This table collects the volume per atom and bulk modulus of 10 crystals of space group R-3m. Each value was calculated in VASP with PBEsol.

| crystal | volume per atom (Å³) | bulk modulus (GPa) |
|---|---|---|
| NaSbTe2 | 30.9 | 31.2 |
| MgCd | 21.3 | 47.6 |
| CdPb3Se4 | 26.8 | 58.0 |
| Mg6AsP3 | 21.9 | 58.0 |
| Lu2C | 20.0 | 74.0 |
| LiCu3O2 | 12.4 | 95.7 |
| YInN2 | 13.4 | 172.2 |
| Ta2Al3Co | 14.4 | 184.4 |
| Ti3N2 | 10.9 | 213.6 |
| ReB3 | 9.0 | 296.8 |

With 296.8 GPa, the bulk modulus of ReB3 is the highest in the table. That of NaSbTe2, 31.2 GPa, is the lowest. In general, a higher bulk modulus goes with a smaller volume per atom, although the trend is not strict. One counterexample is Ta2Al3Co, whose bulk modulus of 184.4 GPa is higher than that of LiCu3O2 (95.7 GPa). Its volume per atom of 14.4 Å³ is nevertheless larger than the 12.4 Å³ found for LiCu3O2.